### A computational survey of effective electron mass and energy above the bulk in single layers

Here I report calculated effective electron mass and energy above the bulk for 7 single layers. All values come from rVV10 calculations carried out in the unnamed plane-wave code.

```
crystal,electron mass (mₑ),energy above the bulk (J/m²)
Ga4Se3S,0.2,0.31
InS,0.2,0.32
GeBiTe3,0.1,0.37
MoO3,0.7,0.42
WMoO6,0.5,0.45
MoSe2,0.6,0.46
Sn2O3,0.8,0.47
```

The energy above the bulk ranges from 0.31 J/m² for Ga4Se3S to 0.47 J/m² for Sn2O3. A higher energy above the bulk mostly goes along with a larger effective electron mass in this set. An exception: GeBiTe3 has a higher energy above the bulk than Ga4Se3S (0.37 J/m² against 0.31 J/m²), yet its effective electron mass of 0.1 mₑ is smaller than the 0.2 mₑ of Ga4Se3S.